Calculations with PBEsol in VASP gave the densities shown here. The table contains 12 crystals that contain indium. The mean atomic mass follows directly from the formula of each crystal.

| crystal | mean atomic mass (u) | density (g/cm³) |
|---|---|---|
| Ga3InO6 (Pc) | 42.00 | 6.9 |
| Mn3In2Re3C2 (P-4m2) | 97.71 | 12.4 |
| Ga5InAs6 (Pmm2) | 76.08 | 5.4 |
| GaIn3O6 (Pm) | 51.02 | 6.8 |
| InP (I4/mcm) | 72.90 | 6.0 |
| LiInF4 (Pbcn) | 32.96 | 4.7 |
| In2AuPd (P3m1) | 133.26 | 11.2 |
| InAu3Bi4 (P-3m1) | 192.71 | 12.1 |
| Al2GaIn3Sb3As3 (P31m) | 88.18 | 5.1 |
| Ga2InSb2As (P3m1) | 95.45 | 5.5 |
| Al7InN8 (Cmmm) | 25.98 | 4.9 |
| In3AgSn (Cm) | 114.21 | 8.0 |

A higher mean atomic mass tends to go with a higher density. The rule does not hold for every pair. Against the trend, the density of Al2GaIn3Sb3As3 is lower than that of Ga3InO6, at 5.1 g/cm³ against 6.9 g/cm³. This holds although the mean atomic mass of Al2GaIn3Sb3As3 is higher, at 88.18 u against 42.00 u. Heavier atoms would raise the density of Al2GaIn3Sb3As3. A larger volume per atom lowers it again. The volume per atom is 28.511 Å³ for Al2GaIn3Sb3As3 and 10.120 Å³ for Ga3InO6. The volume wins, and Al2GaIn3Sb3As3 is the less dense of the two. Whether all of these crystals can be produced is not settled by these calculations. Some are known only as computed structures.